Table of maximum atomic spin moment and maximum gap near the Fermi level for point defects in crystals that contain strontium

I calculated maximum atomic spin moment and maximum gap near the Fermi level for 9 point defects in crystals that contain strontium with PBE+U, using SIESTA 5.4.2. The results are collected in the table below. All structures used here had first been relaxed with PBE.

| crystal | crystal structure | defect | max. spin moment of an atom (μB) | max. gap near the Fermi level (eV) |
|---|---|---|---|---|
| Sr5ZrTi4O15 | R-3m | Ti vacancy (site 1 of 2), cell of 24 atoms | 0.6 | 2.46 |
| SrMn2O4 | I4_1/a | Zn-doped, cell of 28 atoms | 3.8 | 2.21 |
| Ba2SrTi3O9 | P3m1 | Bi-doped, cell of 30 atoms | 0.2 | 1.90 |
| SrCu2O2 | I4_1/amd | N-doped, cell of 30 atoms | 0.4 | 1.56 |
| BaSrTi2O6 | R3m | Ti vacancy (site 2 of 2), cell of 29 atoms | 0.9 | 1.55 |
| SrTi2PbO6 | P4mm | 12.5% Bi | 0.2 | 1.44 |
| BaSr2Ti3O9 | Cmmm | O vacancy (site 2 of 4), cell of 29 atoms | 0.4 | 1.43 |
| SrCu3Sn4O12 | Im-3 | Ag-doped, cell of 40 atoms | 0.7 | 0.97 |
| SrTiO3 | cubic perovskite | H interstitial, cell of 41 atoms | 0.4 | 0.92 |

The largest value of maximum gap near the Fermi level in this set, 2.46 eV, is that of the Ti vacancy in Sr5ZrTi4O15. The smallest, 0.92 eV, is that of the H interstitial in SrTiO3. Comparing the maximum gap near the Fermi level with the maximum atomic spin moment, I find no consistent pattern.